**Computed volume per atom and density for crystals of two elements**

For 6 crystals of two elements, the table gives the volume per atom and density. These are calculated values, obtained with CHGNet 0.3.0+D3(BJ) in the chgnet package.

| crystal | volume per atom (Å³) | density (g/cm³) |
|---|---|---|
| PbO (Pbcm) | 18.9 | 9.82 |
| BeCl2 (CdI2 type) | 17.3 | 2.56 |
| SiO2 (P6_3/mmc) | 17.2 | 1.94 |
| CO2 (P4_2/mnm) | 15.7 | 1.55 |
| In2O3 (R-3c) | 13.0 | 7.11 |
| Ta3N5 (Cmcm) | 12.8 | 9.94 |

The volume per atom spans from 12.8 Å³ for Ta3N5 to 18.9 Å³ for PbO. Sorting the crystals by volume per atom does not put them in any recognizable order of density. The density of a crystal is its mean atomic mass over its volume per atom. With u and Å³ as units, the conversion factor to g/cm³ is 1.6605.